The table lists the net spin moment per atom and mean nearest-neighbour distance of 16 crystals of space group P4/mmm, calculated with PBE in SIESTA.

| crystal | net moment per atom (μB) | mean nearest-neighbour distance (Å) |
|---|---|---|
| Sr2Ni2O5 | 0.34 | 2.032 |
| AlRuBi2O6 | 0.10 | 2.081 |
| Ca2TaRuO6 | 0.10 | 2.101 |
| Sr2TaRuO6 | 0.09 | 2.135 |
| NbCrN2 | 0.63 | 2.138 |
| Sr2HfRuO6 | 0.20 | 2.173 |
| Sr2IrSnO6 | 0.07 | 2.185 |
| KNiF3 | 0.00 | 2.205 |
| Fe3Co2Pt | 2.07 | 2.498 |
| CoNiRu2 | 0.54 | 2.532 |
| MnFeNi5Pd | 1.23 | 2.538 |
| LiFePt2 | 0.99 | 2.634 |
| CoPt | 1.15 | 2.667 |
| MnFePd2 | 1.93 | 2.702 |
| NiPt2Ru | 0.11 | 2.706 |
| MnPt | 0.00 | 2.718 |

For MnFePd2 and MnPt, the mean nearest-neighbour distance is almost the same (2.702 Å and 2.718 Å), while the net spin moment per atom is 1.93 μB for the first and 0.00 μB for the second. Knowing the mean nearest-neighbour distance of a crystal here says little about its net spin moment per atom. Among the crystals, 4 contain iron. Their net spin moments per atom average 1.55 μB, those of the others 0.28 μB. The calculations say nothing about whether each of these crystals can be made. Some of them have so far existed only on paper.